Using SevenNet-0 as implemented in SevenNet 0.13.0, we computed the density, elastic constant C11 and volume per atom of 15 crystals of four elements. The table below summarizes these values.

| crystal | structure | density (g/cm³) | C11 (GPa) | volume per atom (Å³) |
|---|---|---|---|---|
| HfTi2N2O | I4mm | 8.45 | 404.1 | 10.4 |
| Hf4TiCN4 | R3m | 12.09 | 402.9 | 11.4 |
| NaLaTi2O6 | Fm-3m | 4.94 | 318.4 | 11.9 |
| ZrHfVN3 | P3m1 | 9.30 | 301.9 | 10.8 |
| AlAgGe2O6 | R-3 | 4.78 | 242.1 | 13.1 |
| La2YAlO6 | R-3 | 6.06 | 235.6 | 13.4 |
| Sc2Zn2CdO6 | R3m | 4.87 | 202.3 | 13.3 |
| MgZn4CdO6 | R3 | 5.23 | 175.1 | 13.1 |
| Li2V3MnO8 | R3m | 3.81 | 172.9 | 10.9 |
| Rb2Al2SO3 | R-3m | 3.10 | 140.6 | 20.4 |
| ZnInNiAs | P3m1 | 7.27 | 110.9 | 17.9 |
| Cs2CaV4O12 | P4/mmm | 3.30 | 88.6 | 18.6 |
| Zn2Hg2SeS3 | P3m1 | 6.04 | 73.2 | 24.3 |
| ScGaAu2S4 | P-3m1 | 5.89 | 61.9 | 22.5 |
| Mg2Cd2TeSe3 | P3m1 | 4.39 | 60.0 | 30.1 |

- Of all the entries, HfTi2N2O reaches the highest elastic constant C11, 404.1 GPa, whereas Mg2Cd2TeSe3 shows the lowest, 60.0 GPa.
- As a rule, though not without exceptions, a higher elastic constant C11 goes along with a smaller volume per atom in this set.
- The trend does not hold for AlAgGe2O6 and Li2V3MnO8. Although the elastic constant C11 of AlAgGe2O6, 242.1 GPa, is higher than that of Li2V3MnO8, 172.9 GPa, its volume per atom is larger, at 13.1 Å³ against 10.9 Å³.